The table below lists the net spin moment per atom and surface energy of 10 films with (101) faces. I calculated all values with PBEsol in VASP.

```
crystal        crystal structure    film  net moment per atom (μB)  surface energy (J/m²)
Al5Co4Ru(101)             P4/mmm  11.2 Å                     0.178                    3.0
Al4GaCo5(101)             P4/mmm  11.1 Å                     0.160                    2.9
NbNiGe2(101)              P4/nmm  10.1 Å                     0.000                    2.0
LaMn2Ge2(101)             I4/mmm  11.3 Å                     0.942                    1.6
LaCo2P2(101)              I4/mmm   7.1 Å                     0.000                    1.5
FeGe2(101)                I4/mcm   9.4 Å                     0.458                    1.3
MnSn2(101)                I4/mcm  10.3 Å                     0.790                    1.0
Gd2BiO2(101)              I4/mmm   7.4 Å                     2.787                    1.0
RbFe2Bi2(101)             I4/mmm   7.0 Å                     0.975                    0.7
FeO(101)                P4_2/mmc   4.8 Å                     1.464                    0.4
```

On the whole, surface energy falls as net spin moment per atom rises in this table, though not in every case. Not every pair fits. The surface energy of Al5Co4Ru(101) is higher than that of LaCo2P2(101) (3.0 J/m² against 1.5 J/m²), although the net spin moment per atom of Al5Co4Ru(101) is larger (0.178 μB against 0.000 μB). LaMn2Ge2(101) and FeGe2(101) do not follow the tendency either: LaMn2Ge2(101) has the larger net spin moment per atom (0.942 μB against 0.458 μB), yet its surface energy is higher (1.6 J/m² against 1.3 J/m²). Among the 3 crystals that contain cobalt, the net spin moment per atom averages 0.113 μB. The remaining crystals average 1.059 μB.